For 16 films that contain barium, the table gives the minimum direct gap, surface energy and ionisation energy as calculated with PBE using VASP.

| crystal | crystal structure | film | minimum direct gap (eV) | surface energy (J/m²) | ionisation energy (eV) |
|---|---|---|---|---|---|
| BaSrF4(100) | Pmn2_1 | 6.0 Å | 5.86 | 0.460 | 7.2 |
| BaGeF6(11-20) | R-3m | 7.5 Å | 5.74 | 0.193 | 9.1 |
| BaSrCl2F2(110) | Imma | 8.6 Å | 5.11 | 0.362 | 6.5 |
| BaS2(010) | C2/c | 4.8 Å | 2.02 | 0.383 | 5.2 |
| BaSrO2(110) | P4/mmm | 10.9 Å | 1.92 | 0.316 | 3.0 |
| Ba2ZnMoO6(110) | Fm-3m | 8.7 Å | 1.62 | 0.719 | 5.4 |
| Ba2ScTaS6(11-20) | R-3 | 14.1 Å | 1.01 | 0.398 | 5.9 |
| BaAg2SnSe4(001) | I222 | 8.6 Å | 0.98 | 0.191 | 5.1 |
| BaAl2P2(11-20) | P6_3/mmc | 4.0 Å | 0.97 | 0.457 | 3.2 |
| BaCd2As2(10-11) | P-3m1 | 3.5 Å | 0.92 | 0.388 | 3.9 |
| BaCd2Sb2(10-11) | P-3m1 | 7.5 Å | 0.87 | 0.248 | 3.8 |
| BaGa2As2(010) | P2_1/c | 10.1 Å | 0.80 | 0.724 | 4.0 |
| BaAu2PbO4(010) | C2/m | 3.8 Å | 0.56 | 0.290 | 5.4 |
| BaAl2Si2(010) | Pnma | 8.5 Å | 0.52 | 0.774 | 3.7 |
| Ba6SiGeI4(010) | Fdd2 | 7.1 Å | 0.51 | 0.243 | 2.6 |
| Ba3ZnP2S(110) | P4/mmm | 16.5 Å | 0.38 | 0.315 | 3.3 |

BaSrF4(100) has the largest minimum direct gap in the table (5.86 eV). The smallest belongs to Ba3ZnP2S(110) (0.38 eV). In most cases, a crystal with a larger minimum direct gap also has a higher ionisation energy. BaSrO2(110) has a larger minimum direct gap than BaAu2PbO4(010) (1.92 eV against 0.56 eV). Its ionisation energy, at 3.0 eV, is nevertheless lower than the 5.4 eV of BaAu2PbO4(010). For the 3 crystals that contain fluorine, the mean minimum direct gap comes to 5.57 eV. For the others it comes to 1.01 eV.